# Crystals of four elements and their density of states near the Fermi level and mean nearest-neighbour distance

Calculations with PBEsol in SIESTA gave the density of states near the Fermi level and mean nearest-neighbour distance of 19 crystals of four elements. The table shows the results.

```
crystal	structure	DOS within 0.2 eV of the Fermi level (states/eV per atom)	mean nearest-neighbour distance (Å)
TaNb2CN2	P-6m2	0.408	2.21
CaLi4CdGe2	R-3m	0.206	2.71
Mn2FeCu4Pt	Pmm2	0.577	2.56
AlSbAsP	P3m1	0.207	2.49
Sr3Zr3In2N2	P-4m2	0.561	2.53
BaCaNb2O6	P4/mmm	0.243	2.17
Mg3Pt3SnSb	Pmm2	0.331	2.75
ZrTi2NbSi4	Pm	0.453	2.51
Zr2Mo2C3N	R-3m	0.376	2.22
Zr2Ti2C3N	R-3m	0.243	2.21
TaAlCN	P3m1	0.485	1.99
TiMoCN	P3m1	0.860	2.14
CdGeCO	P3m1	0.620	2.04
InGeBiS4	I-4m2	0.140	2.67
ZrTi2VSi4	Pmmm	0.577	2.58
TiAlCuAg	P4mm	0.731	2.63
Co2Pt2Si3Ge	Pm	0.230	2.34
ZnGa2SiO6	P4/mmm	0.337	1.92
CuAg2Pd3Sn2	Pmm2	0.381	2.79
```

The density of states near the Fermi level and the mean nearest-neighbour distance show no clear relation in this table.